### Data set on crystals that contain tellurium, with mean nearest-neighbour distance and band gap

The values below were calculated, not measured. They cover mean nearest-neighbour distance and band gap for 9 crystals that contain tellurium and were obtained with r2SCAN+D3(BJ)+SOC in the unnamed plane-wave code. The mean atomic mass was derived from the formula alone.

```
crystal,mean nearest-neighbour distance (Å),band gap (eV),mean atomic mass (u)
HgTe (zinc blende),2.82,0.0,164
Zn3HgTe2Se2 (P3m1),2.54,0.0,101
Al4TeSeS2 (P3m1),2.43,0.5,47
PdTe2 (CdI2 type),2.71,0.0,121
PdTeSe (P-3m1),2.61,0.0,104
ScSiTe3 (P-31m),2.56,0.6,91
ZnTe (zinc blende),2.63,1.6,96
Zn2TeSe (I-42d),2.50,1.6,84
MgZnTeSe (Cc),2.53,2.3,74
```

In mean nearest-neighbour distance, the table spanned 2.43 Å (Al4TeSeS2) to 2.82 Å (HgTe). A tendency showed between mean nearest-neighbour distance and mean atomic mass: the two mostly rose together. The comparison of ScSiTe3 with Zn3HgTe2Se2 ran the other way. With 2.56 Å against 2.54 Å, ScSiTe3 had the larger mean nearest-neighbour distance, yet its mean atomic mass of 91 u was lower than the 101 u of Zn3HgTe2Se2.

These results say nothing about whether each crystal can be made. Some of them exist only on paper.